The following table gives mean nearest-neighbour distance and density for 7 crystals of space group P4/mmm that contain palladium, as calculated by GPAW at the r2SCAN level. The mean atomic mass listed for each crystal follows directly from its formula.

```
crystal	mean nearest-neighbour distance (Å)	mean atomic mass (u)	density (g/cm³)
Ag6AuPd	2.871	119	11.57
CeGa6Pd	2.601	83	7.47
LiGa2Pd	2.704	63	7.32
Cs2PdBr4	2.824	99	3.82
K2PdBr4	2.732	72	3.52
K2PdF4	2.202	37	3.37
K2PdCl4	2.580	47	2.67
```

The largest value of mean nearest-neighbour distance belongs to Ag6AuPd (2.871 Å), the smallest to K2PdF4 (2.202 Å). The data show a general tendency for mean atomic mass to increase as mean nearest-neighbour distance increases. One exception: mean nearest-neighbour distance is 2.704 Å for LiGa2Pd and 2.601 Å for CeGa6Pd, while mean atomic mass is 63 u for LiGa2Pd and 83 u for CeGa6Pd, so the mean atomic mass of LiGa2Pd is lower despite its larger mean nearest-neighbour distance. The series K2PdF4 2.202 Å, K2PdCl4 2.580 Å, K2PdBr4 2.732 Å differs in a single element, taken from successive rows of one group. Mean nearest-neighbour distance increases throughout.